Crystals of space group Cm: maximum zone-centre phonon frequency without LO shift, Young's modulus and formation energy

This page collects 6 crystals of space group Cm together with their maximum zone-centre phonon frequency without LO shift, Young's modulus and formation energy, which we calculated with PET-OMAD-S using UPET 0.3.1.

| crystal | max. phonon at Γ, no LO shift (cm⁻¹) | Young's modulus (GPa) | formation energy (eV/atom) |
|---|---|---|---|
| Si6SnC3 | 914 | 162.5 | 0.401 |
| Al2GaSb2P | 400 | 79.8 | −0.223 |
| Al2In3SbAs4 | 338 | 69.8 | −0.229 |
| Al7Sb4As3 | 345 | 78.4 | −0.231 |
| Ga7As3P4 | 363 | 104.7 | −0.359 |
| Zr2HfWC4 | 685 | 403.5 | −0.759 |

Of all the crystals in the table, Zr2HfWC4 has the highest Young's modulus at 403.5 GPa, while Al2In3SbAs4 has the lowest at 69.8 GPa. Sorting the table by Young's modulus shows the maximum zone-centre phonon frequency without LO shift mostly rising with it, so crystals with a higher Young's modulus usually have a higher maximum zone-centre phonon frequency without LO shift.

The tendency does not hold for Ga7As3P4 and Al2GaSb2P. Although the Young's modulus of Ga7As3P4 is higher (104.7 GPa against 79.8 GPa), its maximum zone-centre phonon frequency without LO shift is lower than that of Al2GaSb2P (363 cm⁻¹ against 400 cm⁻¹). Splitting the table helps here: the 3 crystals that contain antimony reach a mean Young's modulus of 76.0 GPa, and the remaining ones 223.6 GPa.